## Data set: crystals of space group Pm-3m and their volume per atom and elastic constant C11

Each row of the table is one of 12 crystals of space group Pm-3m. The columns give volume per atom and elastic constant C11, calculated with PET-OMat-S and the program UPET.

```
crystal    volume per atom (Å³)  C11 (GPa)
Na3SbTe4                 31.448       80.2
AlSn3N                   21.754       55.0
Sc4Se3S                  19.916      185.9
Mg3NCl3                  17.112      136.5
Ti3NiSi8                 16.440      131.6
HgIr3N                   14.467      293.1
Al8Pt5Ru3                14.113      229.3
Pd4C                     14.016      267.7
HgRu3C                   13.803      420.9
Co3NiSi8                 12.841      218.1
Hf3NbC4                  12.217      524.9
Ni3HgC                   11.613      296.6
```

The volume per atom and the elastic constant C11 are roughly opposed here. A larger volume per atom generally comes with a lower elastic constant C11. HgIr3N and Co3NiSi8 run against this tendency. Although HgIr3N has the larger volume per atom (14.467 Å³, compared with 12.841 Å³ for Co3NiSi8), its elastic constant C11 of 293.1 GPa is higher than the 218.1 GPa of Co3NiSi8. We find the same kind of exception for Sc4Se3S and Ti3NiSi8. Here Sc4Se3S has the larger volume per atom, 19.916 Å³ compared with 16.440 Å³. Its elastic constant C11 should then follow the tendency. Instead, the elastic constant C11 of Sc4Se3S is higher, at 185.9 GPa compared with 131.6 GPa for Ti3NiSi8. The largest volume per atom in the table belongs to Na3SbTe4, at 31.448 Å³. The smallest belongs to Ni3HgC, at 11.613 Å³. We now average the volume per atom over two groups. For the 4 crystals that contain carbon, the mean is 12.912 Å³. For all others it is 18.511 Å³.